For 17 crystals that contain hafnium, the table gives the formation energy and volume per atom as calculated with r2SCAN in VASP. The mean atomic mass follows from the formula and is not a calculated result.

```
crystal        structure  formation energy (eV/atom)  volume per atom (Å³)  mean atomic mass (u)
Zr3HfSe7S             C2                      −1.466                  26.4                    86
HfSe2           fluorite                      −1.105                  23.2                   112
HfZnCu2Se4         I-42m                      −0.755                  22.9                    86
HfNb2        cubic Laves                       0.051                  19.7                   121
Zr3Hf5S4              Cm                      −1.204                  19.7                   108
Hf2Si3Ge3C2          R3m                       0.204                  17.8                    68
Zr3HfRe8            P3m1                      −0.437                  17.3                   162
ZrHfV4              Pmma                       0.060                  16.4                    79
HfNiPd2Si4            Pm                      −0.362                  15.0                    70
ZrHf3PC3            Pmmm                      −1.096                  13.9                    87
ZrHfCo4            F-43m                      −0.185                  13.2                    84
Zr3HfC3N             R3m                      −1.369                  12.7                    63
Ca3HfCrO7           I4mm                      −3.094                  12.7                    39
ZrHfO4            P2_1/c                      −3.816                  12.6                    56
ZrHf2TiC2N2         P3m1                      −1.366                  11.6                    69
Zr3HfTi2N6          Amm2                      −1.945                  11.3                    53
Zr2HfTiNbN5         Imm2                      −1.805                  11.2                    57
```

The crystals with a larger volume per atom mostly also have a higher mean atomic mass. Compared with Zr3HfRe8, Zr3HfSe7S has the larger volume per atom (26.4 Å³ against 17.3 Å³), yet its mean atomic mass is lower, at 86 u against 162 u. The volume per atom ranges from 11.2 Å³ for Zr2HfTiNbN5 to 26.4 Å³ for Zr3HfSe7S.